## Crystals of space group R3m: elastic constant C13 and minimum optical phonon frequency

Listed below are 10 crystals of space group R3m. For each, the elastic constant C13 and minimum optical phonon frequency were obtained by calculation with PET-MAD-S 1.6+D3(BJ) in UPET 0.3.1.

```
crystal      C13 (GPa)  min. optical phonon at Γ (cm⁻¹)
GaBP2            52.71                           132.74
BeCdSeS          42.78                            67.41
Al3GaBiAs3       31.22                            39.33
Zn2BeHg2Te5      30.11                            18.23
CdHg4Te5         29.83                            12.67
AlIn4Sb5         26.56                            26.94
BiAsTeSe2        23.58                            43.75
AlBiTeSe2        17.28                            34.71
Al2TeSe           8.77                            57.96
MoS2              7.65                           261.50
```

With respect to the minimum optical phonon frequency, the extremes are MoS2 at 261.50 cm⁻¹ and CdHg4Te5 at 12.67 cm⁻¹. A relation between the minimum optical phonon frequency and the elastic constant C13 is not apparent from these data. The mean minimum optical phonon frequency is 33.46 cm⁻¹ over the 5 crystals that contain tellurium and 105.58 cm⁻¹ over the remaining ones.